Calculated band gaps of crystals that contain fluorine

This table holds calculated band gaps for 8 crystals that contain fluorine. I ran the calculations in VASP 6.6.1 at the G0W0@PBE level. All calculations start from structures that I relaxed earlier with PBEsol. Unlike the other columns, the mean atomic mass comes from the formula, not from the calculations.

| crystal | band gap (eV) | mean atomic mass (u) |
|---|---|---|
| NaHF2 (R-3m) | 11.5 | 15 |
| MgF2 (P3_121) | 11.2 | 21 |
| NaF (rock salt) | 10.6 | 21 |
| KNaMgF4 (I4mm) | 10.2 | 23 |
| NaAsF6 (R-3) | 10.5 | 26 |
| KF (rock salt) | 9.8 | 29 |
| CdF2 (fluorite) | 5.5 | 50 |
| KHgF3 (cubic perovskite) | 2.5 | 59 |

The band gap ranges from 2.5 eV for KHgF3 to 11.5 eV for NaHF2. In most pairs of crystals, the one with the higher mean atomic mass has the smaller band gap. I note NaAsF6 and KNaMgF4 as one departure from the rule. The mean atomic mass of NaAsF6 (26 u) is higher than that of KNaMgF4 (23 u), and still its band gap, 10.5 eV, is larger than 10.2 eV.